### Density of states near the Fermi level, mean nearest-neighbour distance and formation energy calculated for crystals of three elements

This table records the calculated density of states near the Fermi level, mean nearest-neighbour distance and formation energy for 14 crystals of three elements. All calculations were done with PBEsol in VASP.

```
crystal	structure	DOS within 0.2 eV of the Fermi level (states/eV per atom)	mean nearest-neighbour distance (Å)	formation energy (eV/atom)
BaInSb	I4_1md	0.51	3.16	-0.6109
Ca2AgGe	Amm2	0.60	2.92	-0.4530
ScVHg	I4mm	0.94	2.87	0.0612
MgCdPt4	P-6	0.46	2.78	-0.3960
TiCdPd2	P4/mmm	0.83	2.70	-0.5093
Nb2Co3Pt3	P-4m2	0.56	2.65	-0.4333
NiPtRu6	P-6m2	1.19	2.62	0.0799
GaIr2As	P-6m2	0.37	2.52	-0.1940
Al3Ni2Ru	P4/mmm	0.37	2.51	-0.6827
Zr4WC5	R-3m	0.24	2.28	-0.7457
Zr4NbN5	I4/mmm	0.35	2.24	-1.8130
LuNbO2	R-3m	0.40	2.24	-2.2963
ReWS6	P4/m	0.36	2.21	-0.2156
Cu2AsF	P-4m2	0.24	2.19	-0.3900
```

Crystals with a higher density of states near the Fermi level mostly had a larger mean nearest-neighbour distance as well. The tendency did not hold for NiPtRu6 and BaInSb. Although the density of states near the Fermi level of NiPtRu6 was higher (1.19 states/eV per atom, compared with 0.51 states/eV per atom), its mean nearest-neighbour distance came out smaller (2.62 Å, compared with 3.16 Å). A further deviation appeared when ReWS6 was compared with Zr4WC5. The mean nearest-neighbour distance of ReWS6 came out smaller (2.21 Å against 2.28 Å), although ReWS6 had the higher density of states near the Fermi level (0.36 states/eV per atom against 0.24 states/eV per atom). Among the crystals in the table, 3 contain platinum. Their mean density of states near the Fermi level came to 0.74 states/eV per atom, while the remaining crystals averaged 0.47 states/eV per atom.